**Computed Debye temperature, Young's modulus and Poisson's ratio of crystals of three elements**

For 13 crystals of three elements, the Debye temperature, Young's modulus and Poisson's ratio given here come from LDA calculations run in Quantum ESPRESSO.

| crystal | elastic Debye temperature (K) | Young's modulus (GPa) | Poisson's ratio |
|---|---|---|---|
| CaGeO3 (cubic perovskite) | 770 | 331.9 | 0.235 |
| ZrCO4 (I4_1/amd) | 773 | 309.0 | 0.284 |
| NbAlO4 (C2/c) | 709 | 289.1 | 0.311 |
| BaZrO3 (cubic perovskite) | 548 | 260.3 | 0.253 |
| TiNiGe (half-Heusler) | 506 | 242.1 | 0.267 |
| ScGaNi2 (Heusler) | 394 | 154.0 | 0.343 |
| Y4As3P (Pm-3m) | 381 | 147.1 | 0.229 |
| Al2AsP (P-4m2) | 450 | 112.7 | 0.273 |
| GaInAs2 (P-4m2) | 278 | 86.1 | 0.283 |
| Sc3AlPb (Pm-3m) | 289 | 80.2 | 0.253 |
| Ba3PbSe4 (Pm-3m) | 207 | 60.7 | 0.283 |
| LiPbH3 (cubic perovskite) | 268 | 56.7 | 0.316 |
| Li4HI3 (Pm-3m) | 253 | 43.4 | 0.217 |

The Debye temperature ranges from 207 K for Ba3PbSe4 to 773 K for ZrCO4. In general, the Young's modulus is higher where the Debye temperature is higher. Compare ZrCO4 with CaGeO3: the Debye temperature is 773 K against 770 K, while the Young's modulus is 309.0 GPa against 331.9 GPa, so the Young's modulus of ZrCO4 is lower despite its higher Debye temperature. The mean Debye temperature is 700 K for the 4 crystals that contain oxygen and 336 K for all others.